**Calculated Young's modulus and mean nearest-neighbour distance of crystals that contain carbon**

This page collects Young's modulus and mean nearest-neighbour distance for 13 crystals that contain carbon. All values come from r2SCAN calculations in VASP 6.6.1.

```
crystal           Young's modulus (GPa)  mean nearest-neighbour distance (Å)
HfAg3C (Pm-3m)                    26.82                                 2.34
Mo3PC2 (R32)                     456.94                                 2.25
TaC (rock salt)                  557.73                                 2.23
Rb2PtC2 (P-3m1)                   46.47                                 2.17
Ta6CN2 (P312)                    398.38                                 2.16
VC (rock salt)                   558.74                                 2.07
GeC (wurtzite)                   378.40                                 1.98
Al4CSN2 (I-42m)                  248.89                                 1.97
TiWSiC3 (P3m1)                   145.15                                 1.95
SiC (I2_12_12_1)                 335.21                                 1.80
SiC (P-6m2)                      404.78                                 1.77
LuYB4C4 (P4/m)                   316.58                                 1.74
GeC3 (P-4m2)                     557.96                                 1.72
```

At the top of the range for Young's modulus stands VC with 558.74 GPa. At the bottom stands HfAg3C with 26.82 GPa. In this table, mean nearest-neighbour distance and Young's modulus show no clear relation. With 2.17 Å and 2.16 Å, Rb2PtC2 and Ta6CN2 hardly differ in mean nearest-neighbour distance. Their Young's moduli, 46.47 GPa and 398.38 GPa, differ clearly.